Band gaps of crystals of three elements

The band gaps of 20 crystals of three elements were calculated with HSE06@PBE in GPAW 26.7.0 and are listed below. Before these calculations, the structures had been relaxed with LDA. The mean atomic mass is not a calculated result. It follows from the formula.

| crystal | structure | mean atomic mass (u) | band gap (eV) |
|---|---|---|---|
| CaBe3O8 | R-3 | 16.26 | 4.46 |
| MgSiO3 | R-3 | 20.08 | 8.43 |
| Si2GeO6 | C222 | 24.98 | 6.72 |
| ZrSi3O8 | Cmmm | 25.29 | 5.14 |
| AlGaO3 | R32 | 28.94 | 6.17 |
| NaNbO3 | P4/mbm | 32.78 | 3.63 |
| SrCaO2 | R-3m | 39.92 | 5.18 |
| Lu2Si3O9 | P6_3/mcm | 41.30 | 6.38 |
| HfSi2N4 | Pm | 41.53 | 3.79 |
| TaGaO4 | P1 | 52.44 | 5.89 |
| Zn5Cd3S8 | Pm | 57.54 | 2.80 |
| MgCdSe2 | P3m1 | 73.66 | 2.34 |
| Ba4ICl7 | Pm | 77.03 | 5.19 |
| HfSnN2 | Ima2 | 81.30 | 2.07 |
| Ag2BrCl | R-3m | 82.77 | 2.05 |
| BiClO | P4/nmm | 86.81 | 3.63 |
| IrAsS | Pmn2_1 | 99.73 | 1.74 |
| In2IBr | Cm | 109.11 | 0.92 |
| SnPbTe2 | R-3m | 145.28 | 0.45 |
| Pb3TeSe2 | C2/m | 151.19 | 0.49 |

Of all entries, MgSiO3 has the largest band gap and SnPbTe2 the smallest: 8.43 eV and 0.45 eV. In most cases, the crystal with the larger band gap has the lower mean atomic mass. This does not hold for Lu2Si3O9 and CaBe3O8. The band gap of Lu2Si3O9, 6.38 eV, exceeds the 4.46 eV of CaBe3O8, but the mean atomic mass of Lu2Si3O9 is higher: 41.30 u against 16.26 u. Of the crystals, 10 contain oxygen. Their mean band gap is 5.56 eV, against 2.18 eV for the others.